**Calculated band gaps of crystals of two elements**

For 9 crystals of two elements we tabulate the band gaps. These are computed results, obtained with SCAN using GPAW 26.7.0. Before these calculations, the structures were relaxed using HSE06, which is not the method used for the values here. Unlike the other columns, the mean atomic mass is fixed by the formula and was not computed.

\begin{tabular}{lrr}
\hline
crystal & band gap (eV) & mean atomic mass (u) \\
\hline
SnS2 (Fd-3m) & 1.56 & 61 \\
SnO2 (P6\_322) & 2.78 & 50 \\
Ga2Ru (Fddd) & 0.32 & 80 \\
WO3 (ReO3 type) & 0.98 & 58 \\
SiO2 (P6\_322) & 6.12 & 20 \\
ZnS (P6\_3mc) & 2.59 & 49 \\
SnSe2 (Fd-3m) & 0.67 & 92 \\
GeS2 (I-42d) & 3.00 & 46 \\
TiO2 (I4\_1/amd) & 2.63 & 27 \\
\hline
\end{tabular}

For the band gap, the extremes are SiO2 (6.12 eV) and Ga2Ru (0.32 eV), the former being the largest and the latter the smallest. As a general trend, a crystal with a higher mean atomic mass tends to have a smaller band gap. The trend does not hold for SnS2 and WO3. Although the mean atomic mass of SnS2 is higher (61 u against 58 u), its band gap of 1.56 eV is larger than the 0.98 eV of WO3. If we separate out the 4 crystals that contain oxygen, their mean band gap comes to 3.13 eV, compared with 1.63 eV for the rest.